### Fermi velocity and density of states near the Fermi level for crystals with the hcp structure

The values in the table are not measured but calculated: Fermi velocity and density of states near the Fermi level for 15 crystals with the hcp structure, obtained with PBEsol in Elk.

```json
[
  {"crystal": "Zn", "mean Fermi velocity (×10⁵ m/s)": 14.9, "DOS within 0.2 eV of the Fermi level (states/eV per atom)": 0.2},
  {"crystal": "Cu", "mean Fermi velocity (×10⁵ m/s)": 9.6, "DOS within 0.2 eV of the Fermi level (states/eV per atom)": 0.3},
  {"crystal": "Ru", "mean Fermi velocity (×10⁵ m/s)": 6.6, "DOS within 0.2 eV of the Fermi level (states/eV per atom)": 0.8},
  {"crystal": "Na", "mean Fermi velocity (×10⁵ m/s)": 10.6, "DOS within 0.2 eV of the Fermi level (states/eV per atom)": 0.5},
  {"crystal": "Ca", "mean Fermi velocity (×10⁵ m/s)": 3.3, "DOS within 0.2 eV of the Fermi level (states/eV per atom)": 1.2},
  {"crystal": "Zr", "mean Fermi velocity (×10⁵ m/s)": 2.9, "DOS within 0.2 eV of the Fermi level (states/eV per atom)": 1.0},
  {"crystal": "Sm", "mean Fermi velocity (×10⁵ m/s)": 0.6, "DOS within 0.2 eV of the Fermi level (states/eV per atom)": 8.9},
  {"crystal": "Sc", "mean Fermi velocity (×10⁵ m/s)": 2.4, "DOS within 0.2 eV of the Fermi level (states/eV per atom)": 1.9},
  {"crystal": "Nb", "mean Fermi velocity (×10⁵ m/s)": 4.9, "DOS within 0.2 eV of the Fermi level (states/eV per atom)": 1.4},
  {"crystal": "Ta", "mean Fermi velocity (×10⁵ m/s)": 5.0, "DOS within 0.2 eV of the Fermi level (states/eV per atom)": 1.3},
  {"crystal": "Re", "mean Fermi velocity (×10⁵ m/s)": 5.2, "DOS within 0.2 eV of the Fermi level (states/eV per atom)": 0.8},
  {"crystal": "Lu", "mean Fermi velocity (×10⁵ m/s)": 3.1, "DOS within 0.2 eV of the Fermi level (states/eV per atom)": 1.6},
  {"crystal": "Os", "mean Fermi velocity (×10⁵ m/s)": 8.0, "DOS within 0.2 eV of the Fermi level (states/eV per atom)": 0.6},
  {"crystal": "Tm", "mean Fermi velocity (×10⁵ m/s)": 0.4, "DOS within 0.2 eV of the Fermi level (states/eV per atom)": 8.8},
  {"crystal": "Mg", "mean Fermi velocity (×10⁵ m/s)": 9.9, "DOS within 0.2 eV of the Fermi level (states/eV per atom)": 0.4}
]
```

Crystals with a higher Fermi velocity mostly have a lower density of states near the Fermi level. A case that runs against it is Nb, whose Fermi velocity of 4.9 ×10⁵ m/s exceeds the 2.9 ×10⁵ m/s of Zr, while its density of states near the Fermi level of 1.4 states/eV per atom is higher than the value for Zr, 1.0 states/eV per atom. The trend also fails for Na and Cu: Na has the higher Fermi velocity of the two (10.6 ×10⁵ m/s against 9.6 ×10⁵ m/s), but its density of states near the Fermi level is higher, 0.5 states/eV per atom compared with 0.3 states/eV per atom for Cu. Of the crystals in the table, Zn has the highest Fermi velocity, 14.9 ×10⁵ m/s, and Tm the lowest, 0.4 ×10⁵ m/s.